The table below holds the electron affinity, ionisation energy and band gap for 14 films with (100) faces. All values are computed with RPBE in GPAW. The geometries were relaxed with PBEsol in a separate step before I ran these calculations.

| crystal | crystal structure | film | electron affinity (eV) | ionisation energy (eV) | band gap (eV) |
|---|---|---|---|---|---|
| AlFeF5(100) | Immm | 7.2 Å | 3.7 | 3.965 | 0.227 |
| Al3BiAs2(100) | I-4m2 | 4.2 Å | 3.2 | 4.333 | 1.107 |
| Si2Sn(100) | I4_1/amd | 6.1 Å, H-capped | 3.4 | 4.373 | 0.984 |
| HfO2(100) | P4_2/nmc | 8.9 Å | 1.7 | 4.866 | 3.210 |
| Cd4HgTe5(100) | I-4 | 5.1 Å | 3.2 | 5.051 | 1.803 |
| GaInTe5(100) | I-4 | 15.9 Å | 4.3 | 5.294 | 0.981 |
| Zn6TeSe3S2(100) | C2 | 6.0 Å | 3.5 | 5.315 | 1.846 |
| In2SeS(100) | Pmn2_1 | 4.0 Å | 4.0 | 5.364 | 1.344 |
| Li2GeO3(100) | Cmc2_1 | 4.8 Å | 2.1 | 5.922 | 3.790 |
| Ga3InO6(100) | – | 12 Å, In at the surface | 4.5 | 6.712 | 2.227 |
| Al2O3(100) | – | 12 Å, Al at the surface | 2.2 | 6.766 | 4.521 |
| ZnCl2(100) | Pna2_1 | 6.4 Å | 2.5 | 7.300 | 4.757 |
| GeSnO4(100) | P-42_1m | 6.9 Å | 6.0 | 7.883 | 1.928 |
| SiO2(100) | Pna2_1 | 5.1 Å | 2.5 | 8.257 | 5.759 |

On the whole, a higher ionisation energy goes with a larger band gap in this table. This does not hold for In2SeS(100) and HfO2(100): In2SeS(100) has the higher ionisation energy of the two, 5.364 eV against 4.866 eV, and still the smaller band gap, 1.344 eV against 3.210 eV. Although Ga3InO6(100) (6.712 eV) and Al2O3(100) (6.766 eV) are close in ionisation energy, their band gap differs clearly, with 2.227 eV for Ga3InO6(100) against 4.521 eV for Al2O3(100).